SevenNet calculations with SevenNet-0 gave the shear modulus, elastic constant C33 and mean nearest-neighbour distance of the 8 crystals that contain manganese in the table.

| crystal | structure | shear modulus (GPa) | C33 (GPa) | mean nearest-neighbour distance (Å) |
|---|---|---|---|---|
| CaMnFeP2 | I-4m2 | 47.54 | 63.0 | 2.3937 |
| MnAl2Ir | P4/mmm | 63.82 | 236.4 | 2.5973 |
| MnFeCo2 | P4mm | 100.77 | 432.3 | 2.4012 |
| MnFe4W | P6_3mc | 72.33 | 304.1 | 2.4170 |
| Ca2VMnO6 | P4/mmm | 62.64 | 180.9 | 2.0443 |
| Mn2FeNi9 | P4/mmm | 59.87 | 229.5 | 2.5021 |
| Zr3Mn3Bi2 | R32 | 33.33 | 153.7 | 2.7903 |
| Mn5Al2 | R-3m | 53.80 | 247.3 | 2.4236 |

Of all entries, MnFeCo2 reaches the highest shear modulus, 100.77 GPa, while Zr3Mn3Bi2 has the lowest shear modulus, 33.33 GPa. Sorting by shear modulus roughly sorts by elastic constant C33 as well, with higher elastic constants C33 mostly among crystals of higher shear modulus. The tendency fails for Ca2VMnO6 compared with Mn5Al2. Its shear modulus is higher (62.64 GPa against 53.80 GPa), but its elastic constant C33 is lower (180.9 GPa against 247.3 GPa). If the table is split, the 4 crystals that contain iron come to a mean shear modulus of 70.13 GPa, the rest to 53.40 GPa.